MACE-MPA-0 calculations performed in MACE provide the density, lattice parameter a and formation energy of the 15 crystals of space group I222 collected here. The mean atomic mass listed in the table is obtained from the formula and does not depend on the calculations.

```
crystal,density (g/cm³),a (Å),formation energy (eV/atom),mean atomic mass (u)
GaInTe2,5.834,7.063,-0.29,109.94
GaTlSe2,6.498,6.873,-0.35,108.01
BaAlGaTe4,4.792,6.819,-0.87,106.35
CaAlGaTe4,4.706,6.785,-0.74,92.45
AlGaPbTe4,5.850,6.767,-0.38,116.33
K3Nb2Ag6PS12,3.765,6.679,-0.63,56.92
GaInSe2,5.318,6.676,-0.45,85.62
K3NbAg6P2S12,3.744,6.658,-0.56,54.34
GaTlS2,5.673,6.623,-0.33,84.56
Cs4VInP4,3.879,6.443,-0.39,82.13
GaInS2,4.251,6.438,-0.45,62.17
Na4ZnCdS4,2.828,6.424,-0.94,39.80
ZrHf4GeO12,4.289,6.034,-3.12,59.43
LiCuAg6O4,7.336,5.854,-0.44,65.14
Hf2Ti4SiGeO16,5.290,5.375,-3.07,37.71
```

Density and mean atomic mass are positively correlated in this set: crystals whose density is higher mostly have a higher mean atomic mass. Compared with BaAlGaTe4, LiCuAg6O4 combines a higher density (7.336 g/cm³ versus 4.792 g/cm³) with a lower mean atomic mass (65.14 u versus 106.35 u), contrary to the tendency stated above. Although the atoms of BaAlGaTe4 are heavier, it is the less dense of the two, because they take up more room: a volume per atom of 36.85 Å³ against 14.74 Å³ for LiCuAg6O4. Since density is the mean atomic mass divided by the volume per atom, this accounts for the difference entirely. The tendency is also not followed by Hf2Ti4SiGeO16 relative to Cs4VInP4. The density is higher for Hf2Ti4SiGeO16 (5.290 g/cm³) than for Cs4VInP4 (3.879 g/cm³), whereas the mean atomic mass is lower for Hf2Ti4SiGeO16 (37.71 u) than for Cs4VInP4 (82.13 u). Cs4VInP4 has heavier atoms than Hf2Ti4SiGeO16 but is nonetheless less dense. The reason is the volume per atom, which is 35.15 Å³ for Cs4VInP4 and 11.84 Å³ for Hf2Ti4SiGeO16. The larger volume more than compensates for the heavier atoms. The mean density is 3.796 g/cm³ for the 3 crystals that contain phosphorus and 5.222 g/cm³ for all other crystals in the table.